**Values of bulk modulus, elastic constant C33 and elastic constant C13 calculated for crystals of space group R-3m that contain carbon**

Below are the bulk modulus, elastic constant C33 and elastic constant C13 of 13 crystals of space group R-3m that contain carbon, obtained from MACE-MPA-0 calculations in MACE.

| crystal | bulk modulus (GPa) | C33 (GPa) | C13 (GPa) |
|---|---|---|---|
| BaMgC2O6 | 68 | 74 | 33 |
| Si3C | 89 | 158 | 34 |
| CdCN2 | 90 | 237 | 77 |
| Al6As2C3 | 109 | 211 | 70 |
| Zr5P3C2 | 163 | 260 | 111 |
| Hf5B4C | 191 | 296 | 149 |
| Zr2CO | 224 | 385 | 147 |
| TiV2C2 | 263 | 512 | 172 |
| HfCrC2 | 268 | 530 | 193 |
| Ta8C5 | 275 | 418 | 185 |
| Hf3NbC4 | 292 | 550 | 169 |
| TaNb3C2N2 | 340 | 434 | 281 |
| Zr3Ta5C8 | 344 | 610 | 219 |

Ordered by elastic constant C13, the crystals fall roughly into the same order of bulk modulus. The trend does not hold for HfCrC2 relative to Hf3NbC4. The elastic constant C13 is higher for HfCrC2 (193 GPa) than for Hf3NbC4 (169 GPa), while the bulk modulus is lower for HfCrC2 (268 GPa) than for Hf3NbC4 (292 GPa).